**Computed density, bulk modulus, mean nearest-neighbour distance and Young's modulus of crystals that contain germanium**

For 15 crystals that contain germanium we compute the density, bulk modulus, mean nearest-neighbour distance and Young's modulus with PET-OMat-S in UPET 0.3.1. The table gives the values.

| crystal | density (g/cm³) | bulk modulus (GPa) | mean nearest-neighbour distance (Å) | Young's modulus (GPa) |
|---|---|---|---|---|
| GeO2 (P3_121) | 4.0 | 38 | 1.7658 | 65.90 |
| Ca2ZnGe3H2 (Pm) | 4.3 | 46 | 2.0756 | 66.09 |
| Ge9Pb (Imm2) | 5.6 | 51 | 2.5238 | 82.80 |
| V4GeSn3 (P2/m) | 6.6 | 83 | 2.5859 | 83.82 |
| SiGe9 (Imm2) | 4.8 | 58 | 2.4677 | 105.96 |
| La2Ni4SiGe3 (Amm2) | 7.3 | 105 | 2.5162 | 116.68 |
| CoNi7SiGe7 (Cm) | 7.8 | 140 | 2.3442 | 138.71 |
| Pt3SiGe (Cmcm) | 14.3 | 177 | 2.5027 | 145.77 |
| VPt7Si5Ge3 (Pm) | 11.7 | 155 | 2.4703 | 146.76 |
| NiIr3Si2Ge2 (Pm) | 11.7 | 173 | 2.4116 | 178.68 |
| PtRuSiGe (Pm) | 10.9 | 176 | 2.4446 | 201.27 |
| MgCo6Si4Ge2 (P3m1) | 6.6 | 171 | 2.3724 | 239.12 |
| MoSiGe (P2_1/m) | 7.2 | 164 | 2.5557 | 259.59 |
| Si2Ge2PbC5 (R3m) | 6.1 | 152 | 1.9615 | 309.34 |
| HfSiGe4N8 (C2/m) | 6.8 | 202 | 1.9356 | 348.20 |

Crystals with a higher bulk modulus mostly have a higher Young's modulus as well. A comparison of Pt3SiGe and Si2Ge2PbC5 runs against this tendency. Pt3SiGe has the higher bulk modulus of the two (177 GPa against 152 GPa), while its Young's modulus (145.77 GPa) is lower than that of Si2Ge2PbC5 (309.34 GPa).